The table below lists the in-plane Young's modulus and band gap of 9 sheets that contain carbon, calculated with PBEsol in VASP.

```
crystal  in-plane Young's modulus (N/m)  band gap (eV)
SiGeCS                               94           0.55
SiPbCS                               53           0.57
VSbC2                               132           0.61
SiSnCS                               65           0.77
SnC                                  99           1.13
TaSbC2                              139           1.16
Si5C3                               125           1.30
GeSnC2                              117           1.75
GeC                                 145           2.11
```

For band gap, the extremes are GeC with 2.11 eV and SiGeCS with 0.55 eV. Where the band gap is larger, the in-plane Young's modulus is in most cases higher too.

For SnC and VSbC2, the tendency is reversed. Although SnC has the larger band gap (1.13 eV against 0.61 eV), its in-plane Young's modulus of 99 N/m is lower than that of VSbC2, 132 N/m. GeSnC2 and TaSbC2 also depart from the tendency. The band gap of GeSnC2 is larger (1.75 eV versus 1.16 eV), but its in-plane Young's modulus of 117 N/m is lower than the 139 N/m of TaSbC2. Split by whether they contain sulfur, the crystals give mean values of band gap of 0.63 eV for the 3 that do and 1.34 eV for those that do not.